The table lists the effective electron mass and lattice parameter a of 6 crystals of space group P4/nmm. The values were calculated with LDA in SIESTA.

```
crystal  electron mass (mₑ)   a (Å)
SrCdSbF               0.189  4.3605
NaLiS                 0.296  3.9470
SrCdAsF               0.169  4.1984
RbLiS                 0.308  4.3137
PbClF                 0.397  4.0487
KLiS                  0.334  4.2136
```

The smallest effective electron mass is found for SrCdAsF, with 0.169 mₑ. The largest is found for PbClF, with 0.397 mₑ. Knowing the lattice parameter a of a crystal in this table says little about its effective electron mass. A similar lattice parameter a does not mean a similar effective electron mass. SrCdAsF and KLiS have a lattice parameter a of 4.1984 Å and 4.2136 Å, but an effective electron mass of 0.169 mₑ and 0.334 mₑ.